**Crystals of space group I-4m2: band gaps**

The table holds calculated band gaps. It covers 16 crystals of space group I-4m2. The method is HSE06, and the program is VASP 6.6.1. The crystal structures were relaxed with PBEsol before these calculations. The mean atomic mass is not a result of the calculations. It follows from the formula.

| crystal | mean atomic mass (u) | band gap (eV) |
|---|---|---|
| CsRbSnI2Br4 | 101 | 1.57 |
| Al5As4P | 47 | 2.12 |
| In3AsP2 | 80 | 1.09 |
| GeBiSbTe4 | 131 | 0.00 |
| Al2InN3 | 35 | 2.97 |
| GeSb2Te2Se2 | 104 | 0.00 |
| In2BAs2P | 70 | 0.69 |
| GaIn2N3 | 57 | 1.07 |
| Cd3Te2Se | 112 | 1.45 |
| AlIn2AsP2 | 66 | 1.76 |
| Hg7Se2S5 | 123 | 0.20 |
| Al5As2P3 | 38 | 2.13 |
| SiGe | 50 | 1.06 |
| AlIn2P3 | 58 | 2.19 |
| B3Sb2As | 58 | 1.31 |
| Al3AsP2 | 36 | 2.19 |

Where the mean atomic mass is higher, the band gap is usually smaller. Compare CsRbSnI2Br4 with SiGe. The mean atomic mass of CsRbSnI2Br4, 101 u, is higher than the 50 u of SiGe. The band gap of CsRbSnI2Br4, 1.57 eV, is larger than the 1.06 eV of SiGe. This goes against the tendency. Cd3Te2Se and In2BAs2P likewise break the pattern. The mean atomic mass is higher for Cd3Te2Se (112 u) than for In2BAs2P (70 u). The band gap of Cd3Te2Se (1.45 eV) is still larger than that of In2BAs2P (0.69 eV). For the 6 crystals that contain aluminium, the band gap averages 2.23 eV. For all others it averages 0.84 eV. Some crystals in this set exist only on paper. Calculations of this kind cannot tell which ones can be made.